For 15 crystals that contain iron, the formation energy, volume per atom and density have been calculated with SevenNet-l3i5, using SevenNet. The results are collected in the table below. The mean atomic mass is included for reference. It is obtained from the formula and does not depend on the calculations.

```
crystal,structure,formation energy (eV/atom),volume per atom (Å³),mean atomic mass (u),density (g/cm³)
GaFe2Ag4Si,R-3m,0.289,16.3,80,8.2
Mn3Fe3Sn2,P-6m2,0.040,13.7,71,8.6
CrFeTe2,Pmma,0.022,20.4,91,7.4
FeNiPd2,P2/m,0.000,13.7,82,9.9
FeCoPt6,P4mm,-0.080,14.6,161,18.3
InFe6Si,R-3m,-0.094,12.5,60,7.9
FePd3B2,Fmm2,-0.124,11.4,66,9.7
Fe3N,P6_322,-0.166,10.1,45,7.4
Ga2FeCo,P4/mmm,-0.215,12.1,64,8.7
AlFe3,Cu3Au type,-0.262,12.1,49,6.7
ScTaFeCo,P4mm,-0.312,14.8,85,9.5
Fe3CoB4,Pm,-0.415,8.0,34,7.0
FeRuS4,P2/m,-0.481,14.5,48,5.5
Mn3FeSi4,R3,-0.503,11.4,42,6.1
Cr4FeCuS8,F-43m,-0.632,16.8,42,4.1
```

In general, the higher the mean atomic mass, the higher the formation energy, with some exceptions. ScTaFeCo and InFe6Si form an exception: the higher mean atomic mass belongs to ScTaFeCo (85 u, compared with 60 u), whereas its formation energy (−0.312 eV/atom) is lower than that of InFe6Si (−0.094 eV/atom). Of the crystals in the table, GaFe2Ag4Si has the highest formation energy, at 0.289 eV/atom, and Cr4FeCuS8 the lowest, at −0.632 eV/atom.